### Computed maximum shift of a host atom, defect formation energy and density of states near the Fermi level of point defects in crystals that contain niobium

Calculations with PBE, performed in GPAW 26.7.0, yield the maximum shift of a host atom, defect formation energy and density of states near the Fermi level of the 10 point defects in crystals that contain niobium listed below.

```
crystal	crystal structure	defect	max. shift of a host atom (Å)	defect formation energy (eV)	DOS within 0.4 eV of the Fermi level (states/eV per atom)
TaNb3C4	P-6m2	Ta-on-Nb antisite (site 2 of 2), cell of 32 atoms	0.009	0.013	0.4
NbW2	I4/mmm	W-on-Nb antisite, −1.6% biaxial strain in the (001) plane, cell of 27 atoms	0.016	0.134	0.4
Nb3Rh	Pm-3n	Rh-on-Nb antisite, cell of 32 atoms	0.049	-0.546	1.0
HfTaNbC3	P3m1	Nb vacancy, cell of 23 atoms	0.071	5.696	0.3
TiNb3Al2C2	P3m1	Ti vacancy, cell of 31 atoms	0.076	4.811	0.4
Ta3NbC4	P4/mmm	Nb vacancy, cell of 31 atoms	0.083	4.271	0.3
TaNbAl6	P4/mmm	Nb vacancy, cell of 31 atoms	0.112	2.520	0.3
TaNbGa6	C2/m	Ga vacancy (next to 8 Ga, 2 Nb and 2 Ta), cell of 23 atoms	0.128	0.943	0.3
NbSi5C6	P3m1	Si vacancy (site 5 of 5), cell of 47 atoms	0.216	5.279	0.2
NbSi3C4	P3m1	Nb interstitial, cell of 33 atoms	1.418	4.497	0.2
```

The maximum shift of a host atom and the density of states near the Fermi level tend to move in opposite directions across the table. An exception is the Rh-on-Nb antisite in Nb3Rh compared with the Ta-on-Nb antisite in TaNb3C4. Although the Rh-on-Nb antisite in Nb3Rh has the larger maximum shift of a host atom, 0.049 Å against 0.009 Å, its density of states near the Fermi level of 1.0 states/eV per atom is higher than the 0.4 states/eV per atom of the Ta-on-Nb antisite in TaNb3C4. With respect to the maximum shift of a host atom, the extremes are the Nb interstitial in NbSi3C4 at 1.418 Å and the Ta-on-Nb antisite in TaNb3C4 at 0.009 Å.